For 6 crystals that contain tellurium we calculated the band gap and maximum atomic spin moment with rSCAN, using GPAW, and the results are collected in the table below. The geometries used here come from earlier relaxations with PBEsol. The mean atomic mass is not a result of the calculations but follows directly from the formula.

```json
[
  {"crystal": "MnTe (NiAs type)", "mean atomic mass (u)": 91.27, "band gap (eV)": 0.16, "max. spin moment of an atom (μB)": 4.014},
  {"crystal": "MnGeTe2 (P4/mmm)", "mean atomic mass (u)": 95.69, "band gap (eV)": 0.00, "max. spin moment of an atom (μB)": 4.167},
  {"crystal": "MnCdTe2 (Cm)", "mean atomic mass (u)": 105.64, "band gap (eV)": 1.59, "max. spin moment of an atom (μB)": 4.213},
  {"crystal": "MnIn2SnTe4 (I-42m)", "mean atomic mass (u)": 114.21, "band gap (eV)": 0.00, "max. spin moment of an atom (μB)": 4.166},
  {"crystal": "Fe2TeSe (P-6m2)", "mean atomic mass (u)": 79.57, "band gap (eV)": 0.00, "max. spin moment of an atom (μB)": 2.349},
  {"crystal": "MnZnCd2Te4 (Cm)", "mean atomic mass (u)": 106.94, "band gap (eV)": 1.23, "max. spin moment of an atom (μB)": 4.264}
]
```

MnZnCd2Te4 stands out with the largest maximum atomic spin moment, 4.264 μB, whereas the smallest value, 2.349 μB, is found for Fe2TeSe. As a rule, though not in every case, the crystals with a higher mean atomic mass are also those with a larger maximum atomic spin moment. MnIn2SnTe4 and MnCdTe2 go against this tendency: with a mean atomic mass of 114.21 u, MnIn2SnTe4 exceeds MnCdTe2 (105.64 u) in this respect, yet its maximum atomic spin moment, 4.166 μB, is smaller than that of MnCdTe2, 4.213 μB.